## Crystals with the cubic perovskite structure: lattice parameters a

For 10 crystals with the cubic perovskite structure, we calculated the lattice parameters a with PBE, using VASP 6.6.1, and collect the results here. No calculation is needed for the mean atomic mass, which the formula fixes.

| crystal | mean atomic mass (u) | a (Å) |
|---|---|---|
| LiNbO3 | 29.57 | 3.953 |
| SrVO3 | 37.31 | 3.864 |
| BaTiO3 | 46.64 | 4.032 |
| BaMoO3 | 56.26 | 4.071 |
| YWF3 | 65.95 | 4.297 |
| ZrHfS3 | 73.18 | 4.863 |
| PdRuGe3 | 85.08 | 4.744 |
| PtWS3 | 95.02 | 4.646 |
| PtRhSe3 | 106.98 | 4.912 |
| InMoTe3 | 118.71 | 5.380 |

Broadly, a larger lattice parameter a goes with a higher mean atomic mass in this set. Compare ZrHfS3 and PtWS3: ZrHfS3 has the larger lattice parameter a, 4.863 Å against 4.646 Å, yet its mean atomic mass of 73.18 u is lower than the 95.02 u found for PtWS3.